The table below lists the minimum optical phonon frequency, elastic constant C11 and elastic constant C44 of 8 crystals of space group I4/mmm that contain aluminium, which I calculated with MACE-MPA-0 in MACE 0.3.16.

| crystal | min. optical phonon at Γ (cm⁻¹) | C11 (GPa) | C44 (GPa) |
|---|---|---|---|
| Sr4TaNbAl2O12 | -164 | 311 | 99 |
| TiMn4Al8 | 52 | 242 | 63 |
| TaMn4Al8 | 55 | 256 | 67 |
| HfMn4Al8 | 66 | 274 | 66 |
| ZrMn4Al8 | 88 | 254 | 63 |
| Al6Cu2Ru | 100 | 147 | 52 |
| Zn2AlCu5 | 116 | 142 | 79 |
| Al3Mo | 182 | 226 | 113 |

I find the highest minimum optical phonon frequency for Al3Mo, at 182 cm⁻¹, and the lowest for Sr4TaNbAl2O12, at -164 cm⁻¹. Where the minimum optical phonon frequency is higher, the elastic constant C11 is mostly lower. Not every pair fits. For HfMn4Al8 and TiMn4Al8 the minimum optical phonon frequency is 66 cm⁻¹ and 52 cm⁻¹, the elastic constant C11 274 GPa and 242 GPa, so HfMn4Al8 has the higher elastic constant C11 in spite of its higher minimum optical phonon frequency. Along TiMn4Al8 52 cm⁻¹, ZrMn4Al8 88 cm⁻¹, HfMn4Al8 66 cm⁻¹, as the changing element moves down its group, the minimum optical phonon frequency shows no steady rise or fall.

Negative numbers in the frequency column are not physical frequencies below zero. They stand for imaginary frequencies, and these indicate that the structure is unstable in this form.